Formation energy, density and volume per atom computed for crystals of space group R3m that contain selenium

The table lists formation energy, density and volume per atom for 15 crystals of space group R3m that contain selenium, calculated with PET-OMat-S in UPET. Unlike the other columns, mean atomic mass follows directly from the formula.

\begin{tabular}{lrrrr}
\hline
crystal & formation energy (eV/atom) & density (g/cm³) & mean atomic mass (u) & volume per atom (Å³) \\
\hline
Hg4SnTeSe4 & -0.106 & 8.693 & 136.5 & 26.07 \\
Hg5Se2S3 & -0.145 & 7.326 & 125.7 & 28.49 \\
Cu5Se2S3 & -0.162 & 5.059 & 57.2 & 18.77 \\
CrAgSe2 & -0.359 & 6.116 & 79.5 & 21.57 \\
Sn4Se3S5 & -0.366 & 4.715 & 72.7 & 25.59 \\
CdPb4Te4Se & -0.408 & 7.721 & 153.1 & 32.92 \\
Zn4SnTeSe4 & -0.419 & 4.524 & 82.4 & 30.24 \\
Cd4SnTeSe4 & -0.429 & 6.601 & 101.2 & 25.45 \\
Cd3Hg2Se3S2 & -0.434 & 6.011 & 103.9 & 28.71 \\
MnZnSeS & -0.447 & 5.222 & 57.8 & 18.39 \\
Cd5Te3Se2 & -0.512 & 5.432 & 110.3 & 33.71 \\
ZnCdSeS & -0.641 & 4.825 & 72.2 & 24.85 \\
Zn4CdSe5 & -0.679 & 5.144 & 76.9 & 24.82 \\
Zn7Se3S4 & -0.760 & 4.508 & 58.8 & 21.65 \\
MgSe & -1.253 & 3.179 & 51.6 & 26.97 \\
\hline
\end{tabular}

The volume per atom is largest for Cd5Te3Se2 at 33.71 Å³ and smallest for MnZnSeS at 18.39 Å³. A higher mean atomic mass tends to go with a larger volume per atom in this set. The trend breaks for CrAgSe2 and MgSe. Although the mean atomic mass of CrAgSe2 is higher, at 79.5 u against 51.6 u, its volume per atom of 21.57 Å³ is smaller than the 26.97 Å³ of MgSe. The same holds for Hg4SnTeSe4 and Zn4SnTeSe4. With 136.5 u, Hg4SnTeSe4 has a higher mean atomic mass than Zn4SnTeSe4 at 82.4 u, but its volume per atom of 26.07 Å³ is smaller than the value of 30.24 Å³ found for Zn4SnTeSe4.